Below are 13 crystals that contain selenium. For each, formation energy, band gap and volume per atom were calculated with LDA, using CP2K.

```
crystal,structure,formation energy (eV/atom),band gap (eV),volume per atom (Å³)
Ni2AsPSe6,Cm,-0.12,0.00,19.82
Sb4Te3Se3,C2/m,-0.15,0.00,29.00
Fe2Te3Se,Pm,-0.19,0.00,19.32
Cu3SeS2,P-6m2,-0.27,0.00,16.94
Ga2Ge2Se5,P-3m1,-0.34,0.00,20.94
Cd4Te3Se,P-4m2,-0.40,0.50,31.97
Mg2SiGeSe6,R3,-0.54,0.19,21.35
MoSe2,P2_1/m,-0.57,0.00,20.01
Al3GaTeSeS2,P1,-0.64,1.52,24.90
MgCdSe2,Cm,-0.85,1.29,26.72
Ti4Te3Se3S2,P3m1,-0.97,0.00,22.07
Mg5Te2Se2S,Imm2,-1.06,1.83,27.79
Mg7HgSe2S6,Cm,-1.22,1.75,23.54
```

A larger band gap mostly goes with a lower formation energy. Cd4Te3Se and Ti4Te3Se3S2 break the trend. The band gap is larger for Cd4Te3Se (0.50 eV) than for Ti4Te3Se3S2 (0.00 eV). The formation energy is higher for Cd4Te3Se (-0.40 eV/atom) than for Ti4Te3Se3S2 (-0.97 eV/atom). The formation energy is highest for Ni2AsPSe6 (-0.12 eV/atom) and lowest for Mg7HgSe2S6 (-1.22 eV/atom).

The calculations say nothing about whether each crystal can be made. Some of them exist only on paper.